This data set lists the ionisation energy, surface energy and minimum direct gap of 9 films that contain gallium, all calculated with PBEsol in Quantum ESPRESSO.

| crystal | crystal structure | film | ionisation energy (eV) | surface energy (J/m²) | minimum direct gap (eV) |
|---|---|---|---|---|---|
| GaIn3N4(010) | Cm | 6.9 Å | 5.46 | 1.421 | 0.765 |
| Ga2AsP(100) | Pmn2_1 | 7.9 Å | 5.15 | 0.759 | 1.091 |
| GaAlN2(010) | Cm | 7.9 Å | 5.80 | 2.168 | 2.228 |
| Ga3As2P(100) | Pmn2_1 | 5.9 Å | 5.14 | 0.783 | 0.760 |
| Ga3SbAsP(11-20) | P3m1 | 4.1 Å | 5.20 | 0.495 | 1.594 |
| GaInAsP(010) | Pm | 14.2 Å | 5.03 | 0.638 | 0.950 |
| GaP(110) | zinc blende | 3.8 Å | 5.58 | 0.705 | 1.995 |
| AlGaIn4N6(010) | Cm | 5.1 Å | 4.93 | 1.666 | 0.324 |
| MgScGaO4(11-20) | R3m | 4.9 Å | 5.64 | 1.353 | 3.135 |

The ionisation energy and the minimum direct gap tend to go together in this table: a higher ionisation energy usually comes with a larger minimum direct gap. Not every pair follows the trend. GaIn3N4(010), whose ionisation energy is higher than that of Ga2AsP(100) (5.46 eV versus 5.15 eV), has a minimum direct gap of 0.765 eV, which is smaller than the 1.091 eV found for Ga2AsP(100). GaAlN2(010) has the highest ionisation energy in this set, 5.80 eV, while AlGaIn4N6(010) has the lowest, 4.93 eV. Among the crystals, 4 contain arsenic. Their mean ionisation energy is 5.13 eV, compared with 5.48 eV for the others.